For each of 11 point defects in crystals that contain silicon, the table gives the maximum gap near the Fermi level and maximum atomic spin moment as calculated with LDA in SIESTA. Before these calculations, I relaxed the crystal structures with PBEsol.

| crystal | crystal structure | defect | max. gap near the Fermi level (eV) | max. spin moment of an atom (μB) |
|---|---|---|---|---|
| Si5GeN8 | I-4 | N vacancy (next to 1 Ge and 2 Si), cell of 27 atoms | 1.27 | 0.269 |
| CdSi2SnO7 | C2 | Bi-doped, cell of 33 atoms | 1.38 | 0.238 |
| TiSiO4 | C2 | 12.5% N | 2.48 | 0.674 |
| Si2GeO6 | C2 | Si vacancy, cell of 35 atoms | 2.63 | 0.995 |
| Mg4Si2GeSnN8 | P1 | Mg-on-Si antisite (site 2 of 2), cell of 32 atoms | 2.94 | 0.000 |
| MgSiO3 | C2/c | 4.17% N | 3.02 | 0.818 |
| Si3N4 | P31c | C-doped, cell of 28 atoms | 3.26 | 0.547 |
| MgZnSi2N4 | Pc | Mg vacancy, cell of 31 atoms | 3.32 | 0.384 |
| SiO2 | C2 | 5% Sb | 3.54 | 0.371 |
| ZrHfSi2O8 | I-4m2 | Si vacancy (site 1 of 2), cell of 35 atoms | 3.71 | 0.802 |
| CaSiO3 | P-1 | B-doped, cell of 30 atoms | 4.48 | 0.466 |

- The largest maximum atomic spin moment in the table belongs to the Si vacancy in Si2GeO6 (0.995 μB), the smallest to the Mg-on-Si antisite in Mg4Si2GeSnN8 (0.000 μB).
- There is no clear trend linking the maximum gap near the Fermi level to the maximum atomic spin moment in these results.
- Averaged over the 7 crystals that contain oxygen, the maximum atomic spin moment is 0.623 μB. For the rest it is 0.300 μB.